Calculated elastic constant C11, Fermi velocity, Debye temperature and bulk modulus of crystals that contain arsenic

The following table gathers 8 crystals that contain arsenic, together with their elastic constant C11, Fermi velocity, Debye temperature and bulk modulus as calculated at the r2SCAN level in VASP.

\begin{tabular}{lrrrrr}
\hline
crystal & structure & C11 (GPa) & mean Fermi velocity (×10⁵ m/s) & elastic Debye temperature (K) & bulk modulus (GPa) \\
\hline
TiAs & NiAs type & 188 & 3.162 & 455 & 125.51 \\
TiAs & rock salt & 288 & 4.517 & 444 & 125.59 \\
HfAs & rock salt & 334 & 8.539 & 312 & 137.28 \\
Rh2As & antifluorite & 382 & 8.139 & 372 & 210.60 \\
InBAsP & R3m & 137 & 7.509 & 392 & 83.55 \\
ThAs & CsCl type & 167 & 4.800 & 214 & 101.99 \\
Fe3As & Cu3Au type & 216 & 5.330 & 417 & 159.11 \\
In2BiAs & P-4m2 & 77 & 10.283 & 186 & 44.80 \\
\hline
\end{tabular}

As a rule, though not without exceptions, the crystals whose Debye temperature is higher are those whose Fermi velocity is lower. Not every pair follows the trend. Compare Rh2As and ThAs: the Debye temperature is 372 K for Rh2As and 214 K for ThAs, while the Fermi velocity is 8.139 ×10⁵ m/s and 4.800 ×10⁵ m/s, so here the Fermi velocity is higher for the crystal whose Debye temperature is higher. The Fermi velocity ranges from 3.162 ×10⁵ m/s for TiAs (NiAs type) up to 10.283 ×10⁵ m/s for In2BiAs.